Using GPAW and PBE, I worked out the work function and density of states near the Fermi level of 18 films with (0001) faces. The results are gathered in the table. The atomic positions and cells had been relaxed with PBEsol before I ran these calculations.

```
crystal        crystal structure                     film  work function (eV)  DOS within 0.2 eV of the Fermi level (states/eV per atom)
Li2AuP(0001)            P6_3/mmc                   11.6 Å               1.760                                                        0.1
HfCu2P2(0001)              P-3m1                   18.2 Å               4.416                                                        0.1
Zn(0001)                     hcp                   12.0 Å               4.053                                                        0.2
Ga3Pt2(0001)               P-3m1                   21.0 Å               4.371                                                        0.2
Al3Ni2(0001)                   –  10 Å, Al at the surface               4.052                                                        0.3
Cu(0001)                       –   8 Å, Cu at the surface               4.432                                                        0.3
CuPd(0001)                     –   8 Å, Pd at the surface               5.266                                                        0.4
Mg(0001)                     hcp                   20.6 Å               3.725                                                        0.4
Pb(0001)                     hcp                   17.5 Å               3.678                                                        0.5
TaSiGe(0001)              P3_212                   11.1 Å               4.228                                                        0.7
TaMo4(0001)                 R-3m                   18.2 Å               3.954                                                        0.7
Co(0001)                P6_3/mmc                   13.9 Å               5.010                                                        0.8
Ti(0001)                       –  12 Å, Ti at the surface               3.316                                                        0.9
VSi2(0001)                P6_222                    8.4 Å               4.090                                                        1.0
CuRh(0001)                     –   8 Å, Rh at the surface               5.487                                                        1.0
ScZn3(0001)             P6_3/mmc                    4.3 Å               4.250                                                        1.1
Ru(0001)                     hcp                   10.6 Å               4.949                                                        1.1
Sc(0001)                     hcp                    7.6 Å               3.499                                                        2.6
```

There is no obvious pattern connecting the work function with the density of states near the Fermi level in this set.